Using VASP 6.6.1, the minimum optical phonon frequency, effective electron mass and electronic permittivity were calculated at the PBEsol level for 16 crystals of four elements, and the values are summarised in the following table.

| crystal | structure | min. optical phonon at Γ (cm⁻¹) | electron mass (mₑ) | electronic relative permittivity |
|---|---|---|---|---|
| Cu2B2SeS3 | C2 | 86 | 0.4 | 8.9 |
| Zn3PbSe2S2 | Cmm2 | 35 | 0.3 | 8.3 |
| LiCuHBr | P3m1 | -131 | 0.3 | 7.4 |
| TiSnPb2O6 | I4/m | -73 | 0.3 | 7.1 |
| Mg2ZnCdS4 | R-3m | 71 | 0.3 | 7.1 |
| BaCaTi2O6 | P4/mmm | -133 | 0.5 | 6.5 |
| Mg3HgSe2S2 | Cmm2 | 41 | 0.2 | 5.6 |
| BaSrBrN | R3m | 68 | 0.6 | 5.5 |
| BaZr2PbO6 | I4mm | -60 | 0.6 | 5.5 |
| Si3Ge2SnN8 | Pm | 83 | 0.4 | 4.9 |
| Mg2TaAlO6 | Fm-3m | -311 | 0.3 | 4.5 |
| CsTlICl | P4mm | 21 | 0.4 | 3.8 |
| CsRbGe2Br6 | Pm | 14 | 0.6 | 3.6 |
| LaYSi2O7 | C2 | 68 | 0.6 | 3.4 |
| LuYSi2O7 | C2 | 102 | 0.5 | 3.3 |
| CsSbP2O8 | P-3 | 53 | 1.0 | 2.8 |

We find no evident correlation between the effective electron mass and the minimum optical phonon frequency across these crystals. Of the crystals in the table, 3 contain silicon. Their mean minimum optical phonon frequency is 84 cm⁻¹, whereas the remaining crystals average -25 cm⁻¹. LuYSi2O7 shows the highest minimum optical phonon frequency (102 cm⁻¹) and Mg2TaAlO6 the lowest (-311 cm⁻¹). A negative frequency in this table should be read as an imaginary one, and any such mode indicates that the structure is unstable in the form considered.